The table covers 9 point defects in crystals that contain aluminium. For each one it lists the change in volume per atom, maximum atomic spin moment, distance to the site's neighbours and maximum gap near the Fermi level, as calculated in the unnamed plane-wave code with PBEsol.

| crystal | crystal structure | defect | change in volume (%) | max. spin moment of an atom (μB) | mean distance to neighbours (Å) | max. gap near the Fermi level (eV) |
|---|---|---|---|---|---|---|
| Al2GaInN4 | P-42m | Si-doped, cell of 32 atoms | 4.745 | 0.15 | 2.32 | 0.78 |
| AlN | wurtzite | Ge-doped, +2.4% biaxial strain in the (0001) plane, cell of 48 atoms | 1.840 | 0.16 | 2.29 | 1.77 |
| LaAlO3 | R-3c | 7.14% Ru | 1.026 | 0.60 | 2.00 | 1.95 |
| ScAl2GaN4 | Pm | Zr-doped, +3% biaxial strain in the (010) plane, cell of 32 atoms | 0.026 | 0.14 | 2.11 | 2.24 |
| CaAl2O4 | P2_1/m | Bi-doped, cell of 28 atoms | 3.338 | 0.18 | 2.59 | 2.64 |
| Al4SnO8 | C2/m | N-doped, cell of 39 atoms | 0.576 | 0.44 | 1.99 | 2.74 |
| YAlO3 | R32 | 4.17% N | 0.540 | 0.52 | 2.09 | 2.92 |
| AlPO4 | I-4 | Pb-doped, −1% biaxial strain in the (001) plane, cell of 48 atoms | 1.354 | 0.12 | 2.21 | 4.00 |
| Al2O3 | R-3c | Hg-doped, cell of 70 atoms | 2.121 | 0.20 | 2.19 | 4.12 |

The change in volume per atom runs from 0.026 % for Zr-doped ScAl2GaN4 up to 4.745 % for Si-doped Al2GaInN4. In most cases, going to a crystal with a larger distance to the site's neighbours also brings a larger change in volume per atom. A counterexample is Zr-doped ScAl2GaN4, which has a larger distance to the site's neighbours than LaAlO3 with 7.14% Ru (2.11 Å against 2.00 Å) and still a change in volume per atom that is smaller (0.026 % against 1.026 %).